### Results for crystals of the CsCl type: static permittivity, electronic permittivity and mean nearest-neighbour distance

The values in this table come from PBE calculations in Quantum ESPRESSO and cover the static permittivity, electronic permittivity and mean nearest-neighbour distance of 7 crystals of the CsCl type.

```
crystal	static relative permittivity	electronic relative permittivity	mean nearest-neighbour distance (Å)
NaCl	21.2	2.7	3.04
CsH	17.3	3.6	3.33
RbF	14.7	2.3	2.99
KI	10.4	3.2	3.74
CsBr	9.6	2.9	3.80
RbI	9.6	3.1	3.89
RbCl	9.3	2.6	3.46
```

The largest mean nearest-neighbour distance belongs to RbI (3.89 Å), the smallest to RbF (2.99 Å). Ranking the crystals by static permittivity and by mean nearest-neighbour distance gives broadly opposite orders, with a higher static permittivity usually meaning a smaller mean nearest-neighbour distance. CsBr departs from this tendency: its static permittivity is higher than that of RbCl (9.6 against 9.3), yet its mean nearest-neighbour distance is larger (3.80 Å against 3.46 Å).